The table lists the mean nearest-neighbour distance and band gap of 8 crystals of space group Pm that contain sulfur. All values were calculated with PBEsol in GPAW.

\begin{tabular}{lrr}
\hline
crystal & mean nearest-neighbour distance (Å) & band gap (eV) \\
\hline
Cd4SeS3 & 2.5298 & 0.848 \\
Al4TeSeS2 & 2.3667 & 1.547 \\
Ta2W2Te6SeS & 2.6698 & 0.000 \\
Zn4SeS3 & 2.3316 & 1.763 \\
Ge2TeS & 2.5636 & 0.000 \\
Hg4SeS3 & 2.5638 & 0.000 \\
Zn2Sn2SeS3 & 2.5227 & 0.000 \\
MgCd3TeSe2S & 2.5672 & 0.784 \\
\hline
\end{tabular}

Crystals with a larger mean nearest-neighbour distance mostly have a smaller band gap. MgCd3TeSe2S and Zn2Sn2SeS3 go against this tendency. MgCd3TeSe2S has the larger mean nearest-neighbour distance, 2.5672 Å against 2.5227 Å. Yet its band gap is larger, 0.784 eV against 0.000 eV.